The table lists the distance to the site's neighbours, density of states near the Fermi level and change in volume per atom of 11 tin-doped crystals that contain nitrogen, calculated with PBEsol in the unnamed code.

```
crystal,crystal structure,defect,mean distance to neighbours (Å),DOS within 0.4 eV of the Fermi level (states/eV per atom),change in volume (%)
TaWMo2N4,P-6m2,"Sn-doped, cell of 32 atoms",2.3754,0.333,2.40
WMo3N4,Cm,"Sn-doped, cell of 32 atoms",2.3161,0.405,1.95
Sc3InN,Pm-3m,"Sn-doped, cell of 35 atoms",3.1226,0.476,-0.13
Ti3NbAl2N2,P3m1,"Sn-doped, cell of 32 atoms",2.5490,0.433,1.89
In6PN5,P3m1,"Sn-doped, cell of 48 atoms",2.1218,0.088,0.20
ZrHfTiN3,P3m1,"Sn-doped, cell of 24 atoms",2.2382,0.356,1.59
Zr2HfTi2NbN6,Amm2,"Sn-doped, cell of 24 atoms",2.1816,0.398,0.74
Ti2GaN,P6_3/mmc,"Sn-doped, cell of 32 atoms",2.9003,0.444,1.24
WMo7N8,Pmm2,"Sn-doped, cell of 32 atoms",2.3699,0.400,2.38
ZrHf2Ti2N5,C2/m,"Sn-doped, cell of 30 atoms",2.2203,0.339,2.29
HfTi2CN2,Imm2,"Sn-doped, cell of 30 atoms",2.2210,0.335,2.17
```

There is a general tendency for the distance to the site's neighbours to be larger where the density of states near the Fermi level is higher. The tendency does not hold for Sn-doped Zr2HfTi2NbN6 and Sn-doped TaWMo2N4. The density of states near the Fermi level of Sn-doped Zr2HfTi2NbN6, 0.398 states/eV per atom, is higher than that of Sn-doped TaWMo2N4, 0.333 states/eV per atom, but its distance to the site's neighbours, 2.1816 Å, is smaller than the 2.3754 Å of Sn-doped TaWMo2N4.